## Values of densities of states near the Fermi level for crystals that contain tin

Values of densities of states near the Fermi level are given for 8 crystals that contain tin. They were obtained from PBE calculations run in GPAW 26.7.0. The atomic positions and cell shapes come from an earlier relaxation with r2SCAN. The column of mean atomic mass is obtained directly from the composition.

\begin{tabular}{lrr}
\hline
crystal & DOS within 0.2 eV of the Fermi level (states/eV per atom) & mean atomic mass (u) \\
\hline
YSn2 (cubic Laves) & 0.89 & 108.78 \\
RuSn2 (I4/mcm) & 0.66 & 112.83 \\
MoSnS4 (Cmmm) & 0.58 & 57.15 \\
Zr2SnC (P6\_3/mmc) & 0.40 & 78.29 \\
PdSn4 (Ccce) & 0.34 & 116.25 \\
CuAg2Sn (Pmm2) & 0.27 & 99.50 \\
GeSn2Pb3 (Imm2) & 0.19 & 155.27 \\
GeSn (Imm2) & 0.09 & 95.67 \\
\hline
\end{tabular}

The density of states near the Fermi level is highest for YSn2 and lowest for GeSn, at 0.89 states/eV per atom and 0.09 states/eV per atom respectively. The mean atomic mass does not follow the density of states near the Fermi level in any consistent way here.